Point defects in crystals that contain oxygen and their maximum shift of a host atom and gap between filled and empty levels

Below are the maximum shift of a host atom and gap between filled and empty levels of 11 point defects in crystals that contain oxygen. All values were calculated with PBEsol using the unnamed code.

```
crystal,crystal structure,defect,max. shift of a host atom (Å),gap between filled and empty levels (eV)
Ga3InCu4O8,P2/m,"In-on-Ga antisite (site 2 of 3), cell of 32 atoms",0.145,0.7
AlInCu2O4,C2/m,"In vacancy, −0.5% biaxial strain in the (001) plane, cell of 31 atoms",0.243,0.0
CaTi2PbO6,P4mm,"Ca-on-Ti antisite (site 2 of 2), cell of 40 atoms",0.267,0.0
Sc2GaInO6,R3,"Cu interstitial, cell of 41 atoms",0.322,0.0
CdSnO3,R32,"O vacancy (4-fold site), cell of 29 atoms",0.412,0.0
NaLiNb2O6,R3,"Li interstitial, cell of 41 atoms",0.421,0.0
NaHO,P2_1/m,"H vacancy, cell of 23 atoms",0.430,0.1
Li2PNO2,Cmc2_1,"N interstitial, cell of 49 atoms",0.780,0.9
CdBiBrO2,P2_1/m,"Cd vacancy, cell of 29 atoms",0.842,0.3
LuYSi2O7,C2,"O interstitial, cell of 34 atoms",0.966,4.3
MgZnSiO4,Imma,"O interstitial, cell of 29 atoms",1.084,3.0
```

On the whole, the maximum shift of a host atom follows the gap between filled and empty levels upward, although some crystals may not fit the trend. A case that breaks the pattern is the In-on-Ga antisite in Ga3InCu4O8 next to the Li interstitial in NaLiNb2O6. Its gap between filled and empty levels is larger, 0.7 eV compared with 0.0 eV, and still its maximum shift of a host atom is smaller, 0.145 Å compared with 0.421 Å.